Calculated density of states near the Fermi level and formation energy for crystals that contain copper

We calculated density of states near the Fermi level and formation energy for 8 crystals that contain copper. The runs used PBE in GPAW. Results are in the table. Mean atomic mass comes from the chemical formula, not from the calculations.

| crystal | mean atomic mass (u) | DOS within 0.2 eV of the Fermi level (states/eV per atom) | formation energy (eV/atom) |
|---|---|---|---|
| CuW (P4/mmm) | 124 | 0.8 | 0.371 |
| CuSiP2 (I-42d) | 38 | 0.6 | -0.138 |
| CuSe (rock salt) | 71 | 0.5 | -0.062 |
| NiCuSnBi (Pmm2) | 112 | 0.5 | -0.043 |
| Al4CuRh (P4/mmm) | 46 | 0.5 | -0.350 |
| Al4Cu3 (C2/m) | 43 | 0.3 | -0.112 |
| GaCu2Ag4Si (R-3m) | 82 | 0.3 | 0.111 |
| ScCuP2 (P4/nmm) | 43 | 0.2 | -0.822 |

The formation energy ranges from -0.822 eV/atom for ScCuP2 to 0.371 eV/atom for CuW. In most cases, a higher formation energy goes with a higher mean atomic mass. An exception: CuSiP2 has a higher formation energy than ScCuP2 (-0.138 eV/atom, -0.822 eV/atom), but a lower mean atomic mass (38 u, 43 u).